**Crystals that contain barium compared by minimum optical phonon frequency, band gap and refractive index**

For 8 crystals that contain barium, minimum optical phonon frequency, band gap and refractive index were calculated with r2SCAN, using the unnamed code. The results are collected below.

```
crystal,structure,min. optical phonon at Γ (cm⁻¹),band gap (eV),long-wavelength refractive index
BaSnO3,cubic perovskite,132,1.565,2.085
BaO,NiAs type,79,2.896,2.044
BaZnF4,Cmc2_1,53,5.438,1.552
BaCl2,Pnma,35,5.568,1.748
BaBr2,Pnma,29,4.803,1.849
Ba2TaBiO6,R-3,25,2.912,2.266
Ba2SrTi3O9,Pm,-56,2.542,2.317
BaCaHf2O6,Amm2,-85,4.315,2.037
```

- At 5.568 eV, the band gap of BaCl2 is the largest in the table. At 1.565 eV, that of BaSnO3 is the smallest.
- A larger band gap tends to come with a lower refractive index.
- Compare BaCl2 and BaZnF4. With 5.568 eV, the band gap of BaCl2 is larger than the 5.438 eV of BaZnF4, yet its refractive index, 1.748, is higher than 1.552.
- Averaged over the 5 crystals that contain oxygen, the band gap is 2.846 eV. For the remaining crystals it is 5.270 eV.

Where the table shows a negative phonon frequency, the mode is imaginary and the structure is not stable in this form. The calculations say nothing about whether all of these crystals can be prepared. A number of them are purely hypothetical so far.